The table below lists the work function, band gap and surface energy of 11 films that contain sulfur, all calculated with PBEsol in VASP.

| crystal | crystal structure | film | work function (eV) | band gap (eV) | surface energy (J/m²) |
|---|---|---|---|---|---|
| Cu2SnS3(010) | Cc | 5.7 Å | 5.032 | 0.0 | 0.5 |
| CoMo2S4(100) | C2/m | 16.6 Å | 3.886 | 0.0 | 2.6 |
| LaS(001) | rock salt | 11.6 Å | 2.210 | 0.0 | 0.7 |
| LiNiSO(11-20) | R3m | 6.1 Å | 4.774 | 0.0 | 0.9 |
| CdS(110) | rock salt | 13.3 Å | 5.018 | 0.0 | 0.7 |
| IrCS4(010) | P2_1/c | 8.5 Å | 4.992 | 0.0 | 0.6 |
| Ti3SeS2(010) | Cm | 8.2 Å | 3.738 | 0.0 | 1.7 |
| NbVS4(010) | Cmmm | 16.6 Å | 5.426 | 0.0 | 0.4 |
| Hf2P2S(11-20) | P-3m1 | 5.6 Å | 4.107 | 0.0 | 0.8 |
| VBS4(100) | I-4 | 12.6 Å | 5.250 | 0.0 | 0.2 |
| Cd2SeS(110) | P4/mmm | 11.1 Å | 5.156 | 0.0 | 0.3 |

The surface energy ranges from 0.2 J/m² for VBS4(100) up to 2.6 J/m² for CoMo2S4(100). Broadly speaking, the crystals with a larger work function are those with a lower surface energy, though the link is a tendency rather than a rule. A case that runs against it is LiNiSO(11-20), whose work function of 4.774 eV exceeds the 2.210 eV of LaS(001), while its surface energy of 0.9 J/m² is higher than the value for LaS(001), 0.7 J/m².